I calculated the mean nearest-neighbour distance, maximum atomic spin moment and density of 7 crystals of two elements with BEEF-vdW, using VASP, and the values are collected below. Only the mean atomic mass is not a calculated quantity here, since it follows from the formula.

| crystal | structure | mean nearest-neighbour distance (Å) | max. spin moment of an atom (μB) | mean atomic mass (u) | density (g/cm³) |
|---|---|---|---|---|---|
| AlFe | CsCl type | 2.4914 | 0.714 | 41.41 | 5.777 |
| Ti3Co4 | I4/mmm | 2.5422 | 1.382 | 54.19 | 6.791 |
| VCo2 | Immm | 2.5074 | 1.016 | 56.27 | 8.145 |
| CoNi | WC type | 2.4963 | 1.725 | 58.81 | 8.868 |
| VTe2 | P6_3/mmc | 2.7326 | 1.070 | 102.05 | 6.191 |
| Ni2Pt | CdI2 type | 2.5363 | 0.747 | 104.16 | 13.269 |
| CoPt3 | Cu3Au type | 2.7631 | 2.040 | 161.04 | 17.929 |

Broadly, the mean atomic mass rises with the density across the table, though not in every case. VCo2 and VTe2 go against this. VCo2 has the higher density of the two (8.145 g/cm³ against 6.191 g/cm³), but its mean atomic mass of 56.27 u is lower than the 102.05 u of VTe2.

More room per atom explains why VTe2 is less dense than VCo2. Its volume per atom of 27.37 Å³, against 11.47 Å³, more than makes up for its heavier atoms. At the top of the range in density is CoPt3 with 17.929 g/cm³, at the bottom AlFe with 5.777 g/cm³.